The table holds calculated density, volume per atom and formation energy for 10 crystals of space group I4/mmm that contain copper. All runs used PBE in VASP 6.6.1.

```
crystal     density (g/cm³)  volume per atom (Å³)  formation energy (eV/atom)
Al4Cu                  3.72                15.324                     -0.0751
YAl8Cu4                4.64                15.397                     -0.3123
Ba2CuSb2O6             6.15                16.628                     -1.5458
Ba2La2CuO6             6.17                17.430                     -2.5261
Mg2Cu5                 6.19                14.046                     -0.0409
GaCu2                  8.27                13.178                     -0.0663
Ni2Cu                  8.93                11.219                      0.0298
Cu2Rh                  9.94                12.812                      0.0709
Ni2CuIr               12.76                12.140                      0.0356
CuPt2                 17.39                14.445                     -0.0895
```

I see a tendency for a larger volume per atom to go with a lower formation energy. It is not without exceptions. I note an exception in Cu2Rh and Ni2Cu. The volume per atom is 12.812 Å³ for Cu2Rh and 11.219 Å³ for Ni2Cu, and the formation energy is 0.0709 eV/atom and 0.0298 eV/atom, so the formation energy of Cu2Rh is higher.